Using VASP 6.6.1 with revTPSS, the minimum direct gaps were calculated for 6 crystals that contain indium, and the table below gives the values. Prior to the calculations reported here, each structure was relaxed with PBEsol. Derived from the formula alone, the mean atomic mass is not a calculated result.

```
crystal   structure  minimum direct gap (eV)  mean atomic mass (u)
ScInO3          R3c                    2.931                 41.55
Sc6InN7        R-3m                    1.163                 34.47
InAlSb2         R3m                    0.677                 96.33
Ga3InN4        Amm2                    0.668                 47.50
AlIn2Sb3         Cc                    0.497                103.65
ScGaInN3       Imm2                    1.448                 45.25
```

On the whole, a higher mean atomic mass goes with a smaller minimum direct gap in this table. Compared with Sc6InN7, ScInO3 has the higher mean atomic mass (41.55 u against 34.47 u). Even so, its minimum direct gap is larger: 2.931 eV against 1.163 eV.